## Computed Grüneisen parameter, heat capacity at 300 K and maximum zone-centre phonon frequency without LO shift for crystals of two elements

The table lists the Grüneisen parameter, heat capacity at 300 K and maximum zone-centre phonon frequency without LO shift of 19 crystals of two elements, which we calculate with PBEsol in VASP 6.6.1.

| crystal | structure | Grüneisen parameter at 300 K | isobaric heat capacity at 300 K (J/(K·mol of atoms)) | max. phonon at Γ, no LO shift (cm⁻¹) |
|---|---|---|---|---|
| ZrC | rock salt | 1.581 | 18.9 | 441.87 |
| MgH2 | rutile | 0.363 | 12.0 | 1485.11 |
| Al2O3 | C2/m | 0.857 | 16.2 | 819.45 |
| PdSi | Pnma | 1.741 | 23.1 | 387.21 |
| CaH2 | fluorite | 1.068 | 13.1 | 938.12 |
| In2Se3 | R-3c | 1.272 | 24.4 | 206.70 |
| TaPd | P4/mmm | 2.180 | 24.8 | 182.03 |
| CuPt | P4/mmm | 2.245 | 24.9 | 239.54 |
| GaRu | CsCl type | 2.383 | 24.6 | 223.00 |
| AgAu3 | Cu3Au type | 2.908 | 25.6 | 160.44 |
| Si3Ge | P3m1 | 0.452 | 20.8 | 489.81 |
| BaS3 | P-42_1m | 1.547 | 23.4 | 456.34 |
| NaPb | P4/mmm | 1.712 | 25.9 | 160.36 |
| Al3Cu | R-3m | 2.098 | 23.9 | 330.56 |
| LuPd | CsCl type | 2.012 | 25.5 | 115.81 |
| Cu3Pt | Cu3Au type | 2.083 | 24.4 | 240.08 |
| IrMo | Pmma | 2.189 | 24.3 | 227.18 |
| MoC | P6_3/mmc | 1.295 | 18.0 | 688.14 |
| Ti2O3 | R-3c | 1.248 | 19.7 | 541.44 |

In most cases, the crystal with the higher heat capacity at 300 K has the lower maximum zone-centre phonon frequency without LO shift. CuPt departs from this trend: its heat capacity at 300 K is higher than that of In2Se3 (24.9 J/(K·mol of atoms) against 24.4 J/(K·mol of atoms)), yet its maximum zone-centre phonon frequency without LO shift is higher (239.54 cm⁻¹ against 206.70 cm⁻¹). Another exception involves Si3Ge and ZrC. The heat capacity at 300 K of Si3Ge is higher, at 20.8 J/(K·mol of atoms) compared with 18.9 J/(K·mol of atoms), but its maximum zone-centre phonon frequency without LO shift of 489.81 cm⁻¹ is higher than the 441.87 cm⁻¹ of ZrC. With 1485.11 cm⁻¹, MgH2 tops the table in maximum zone-centre phonon frequency without LO shift, and LuPd comes last with 115.81 cm⁻¹.